### Table of mean nearest-neighbour distance and maximum atomic spin moment for crystals of two elements

I ran PBEsol+U calculations in VASP 6.6.1 for 13 crystals of two elements, and the table collects their mean nearest-neighbour distance and maximum atomic spin moment.

| crystal | structure | mean nearest-neighbour distance (Å) | max. spin moment of an atom (μB) |
|---|---|---|---|
| GdCu | CsCl type | 2.996 | 7.0 |
| NiO | rock salt | 2.060 | 1.8 |
| CoO | R-3m | 2.076 | 2.6 |
| NiO | R-3m | 2.052 | 1.7 |
| MnAl | CsCl type | 2.524 | 1.8 |
| MnSe | rock salt | 2.715 | 4.5 |
| AmO2 | fluorite | 2.337 | 5.7 |
| ThGd | CsCl type | 3.425 | 7.0 |
| MnO2 | P4_2nm | 1.883 | 3.0 |
| MnS | R-3m | 2.590 | 4.5 |
| GdCd | CsCl type | 3.220 | 7.1 |
| MnO | R-3m | 2.216 | 4.6 |
| LiGd | CsCl type | 3.199 | 7.2 |

Mean nearest-neighbour distance ranges from 1.883 Å for MnO2 up to 3.425 Å for ThGd. I see a general tendency for a larger maximum atomic spin moment to go with a larger mean nearest-neighbour distance. One case against the trend: for AmO2 the maximum atomic spin moment is 5.7 μB and the mean nearest-neighbour distance is 2.337 Å, for MnSe the maximum atomic spin moment is 4.5 μB and the mean nearest-neighbour distance is 2.715 Å. The larger maximum atomic spin moment here comes with the smaller mean nearest-neighbour distance. MnO2 and MnAl likewise do not fit. Of the two, MnO2 has the larger maximum atomic spin moment, 3.0 μB as opposed to 1.8 μB, yet I get a mean nearest-neighbour distance of 1.883 Å for MnO2, which is smaller than the 2.524 Å of MnAl.